For 9 crystals that contain zirconium, we calculated the minimum optical phonon frequency and Debye temperature with PBE, using CP2K. The results are collected in the table below. The mean atomic mass in the table is not a calculated quantity. It follows directly from the chemical formula.

```
crystal	min. optical phonon at Γ (cm⁻¹)	mean atomic mass (u)	elastic Debye temperature (K)
CaZrSeO2 (P4/mmm)	-188.01	48.45	455.0
ZrN (NiAs type)	172.63	52.62	646.4
ZrZn2Al (P4/mmm)	70.31	62.24	426.1
Zr2N2O (I4/mmm)	156.55	45.29	390.8
ZrCoAs (half-Heusler)	211.82	75.03	425.4
ZrTiN2 (P4/mmm)	216.41	41.78	758.7
ZrHf3O8 (C222)	109.85	62.89	344.2
ZrHfPb2O6 (P4/mmm)	-134.88	78.01	418.0
YZr3 (Cu3Au type)	92.90	90.64	236.7
```

The Debye temperature and the mean atomic mass largely run against each other here: a higher Debye temperature usually comes with a lower mean atomic mass. The trend does not hold for ZrZn2Al and Zr2N2O. Although the Debye temperature of ZrZn2Al is higher (426.1 K versus 390.8 K), its mean atomic mass (62.24 u) is higher than that of Zr2N2O (45.29 u). The Debye temperature is highest for ZrTiN2 (758.7 K) and lowest for YZr3 (236.7 K). In the table of phonon frequencies, a negative value stands for an imaginary mode. Where such a value appears, the structure is not stable as given.